**Ionisation energy, electron affinity and minimum direct gap in a set of films that contain sulfur**

For 14 films that contain sulfur, the ionisation energy, electron affinity and minimum direct gap were calculated with PBE, using GPAW 26.7.0, and are listed in the table. The structures used here come from an earlier relaxation with PBEsol.

| crystal | crystal structure | film | ionisation energy (eV) | electron affinity (eV) | minimum direct gap (eV) |
|---|---|---|---|---|---|
| SnS2(110) | I-42d | 8.1 Å | 6.502 | 4.876 | 1.6 |
| HfSnS4(110) | Imma | 5.1 Å | 5.963 | 4.816 | 1.2 |
| AgBiS2(11-20) | R-3m | 6.2 Å | 5.118 | 4.407 | 0.7 |
| CdHgTeS(11-20) | P3m1 | 8.7 Å | 5.469 | 4.346 | 1.1 |
| InS(001) | Pnnm | 7.9 Å | 5.531 | 4.223 | 1.4 |
| Sn2S3(010) | Pnma | 5.7 Å | 5.665 | 4.100 | 1.6 |
| HgS(11-20) | wurtzite | 4.2 Å | 5.607 | 4.092 | 1.5 |
| ZnHgSeS(11-20) | P3m1 | 6.0 Å | 5.744 | 4.075 | 1.7 |
| CdS(110) | zinc blende | 6.2 Å | 5.845 | 4.068 | 1.8 |
| Sn2TeS(010) | Cm | 8.5 Å | 4.497 | 3.802 | 0.8 |
| Zn2CdHgS4(11-20) | P3m1 | 3.9 Å | 6.096 | 3.510 | 2.6 |
| ZrS2(010) | P2_1/c | 6.3 Å | 4.375 | 3.500 | 1.1 |
| Hg2TeS(11-20) | P3m1 | 4.4 Å | 5.214 | 3.470 | 1.7 |
| MgZnS2(11-20) | R3m | 3.9 Å | 6.388 | 3.208 | 3.2 |

As a rule, the minimum direct gap is larger where the ionisation energy is higher, though the trend is not strict. The trend does not hold for HfSnS4(110) and Hg2TeS(11-20). Although HfSnS4(110) has a higher ionisation energy (5.963 eV versus 5.214 eV), its minimum direct gap is smaller, at 1.2 eV compared with 1.7 eV.

Of all entries, AgBiS2(11-20) shows the smallest minimum direct gap, 0.7 eV, while MgZnS2(11-20) shows the largest, 3.2 eV. The mean minimum direct gap is 2.5 eV among the 3 crystals that contain zinc and 1.3 eV among those that do not.